This table gives 7 crystals that contain carbon with their minimum optical phonon frequency and formation energy, calculated in UPET with PET-MAD-S 1.6.

```
crystal	structure	min. optical phonon at Γ (cm⁻¹)	formation energy (eV/atom)
Zr2NbMo2C5	I4/mmm	-47	-0.49
Cu3SeC	Amm2	48	0.51
Nb4VC2N3	P-6m2	95	-0.97
Ta6CN2	P312	101	-0.95
HfWC2	P4/mmm	104	-0.46
Ti2VC2N	I4mm	178	-1.21
HfTiCN	P3m1	191	-1.36
```

The highest minimum optical phonon frequency belongs to HfTiCN (191 cm⁻¹), the lowest minimum optical phonon frequency to Zr2NbMo2C5 (-47 cm⁻¹). A higher minimum optical phonon frequency generally goes with a lower formation energy here, though not in every case. One exception: the minimum optical phonon frequency of HfWC2 is higher than that of Nb4VC2N3, 104 cm⁻¹ against 95 cm⁻¹, yet its formation energy, -0.46 eV/atom, is higher than -0.97 eV/atom. The 4 crystals that contain nitrogen have a mean minimum optical phonon frequency of 141 cm⁻¹, the rest 35 cm⁻¹. Where the table lists a negative frequency, the mode is imaginary, and the structure is not stable in this form.